This entry collects 9 point defects in crystals that contain tellurium. For each one, the maximum shift of a host atom and outward shift of the neighbours were calculated with LDA, and the runs were done in CP2K 2026.2.

```
crystal      crystal structure                                                                defect  max. shift of a host atom (Å)  mean outward shift of neighbours (Å)
Ge2TeS                      Pm  S vacancy, +0.8% biaxial strain in the (001) plane, cell of 31 atoms                            1.7                                -0.438
Zn5Cd5Te8S2                 Cm                            Zn vacancy (site 5 of 5), cell of 39 atoms                            0.4                                -0.205
Ga2Tl2Te3Se               Fmm2                                          Se vacancy, cell of 31 atoms                            0.3                                -0.214
GaGe3BiTe6                 R3m                            Te vacancy (site 2 of 6), cell of 32 atoms                            0.3                                 0.315
Ge2As2Te5                P-3m1                                          As vacancy, cell of 35 atoms                            0.3                                -0.013
Pb5TeSe4                  R-3m                            Se vacancy (site 1 of 2), cell of 29 atoms                            0.2                                -0.103
ZrMoTe2Se2                  Pm                     Se-on-Te antisite (3-fold site), cell of 24 atoms                            0.1                                -0.010
BiSbTe2Se                  R3m                     Sb-on-Se antisite (6-fold site), cell of 30 atoms                            0.1                                 0.019
GeBi2Sb2Te7               P3m1                     Bi-on-Sb antisite (site 1 of 2), cell of 36 atoms                            0.1                                 0.047
```

The outward shift of the neighbours mostly runs against the maximum shift of a host atom. Crystals whose maximum shift of a host atom is larger generally show a smaller outward shift of the neighbours. A case that breaks the pattern is the Te vacancy in GaGe3BiTe6. Its maximum shift of a host atom of 0.3 Å is larger than the 0.1 Å of the Se-on-Te antisite in ZrMoTe2Se2, and yet its outward shift of the neighbours, at 0.315 Å, is larger than the -0.010 Å of the Se-on-Te antisite in ZrMoTe2Se2. A mean outward shift of the neighbours of 0.127 Å is found for the 3 crystals that contain bismuth, against -0.164 Å for the remaining ones. The outward shift of the neighbours spans a range from -0.438 Å for the S vacancy in Ge2TeS up to 0.315 Å for the Te vacancy in GaGe3BiTe6, which mark the smallest and largest values in the set.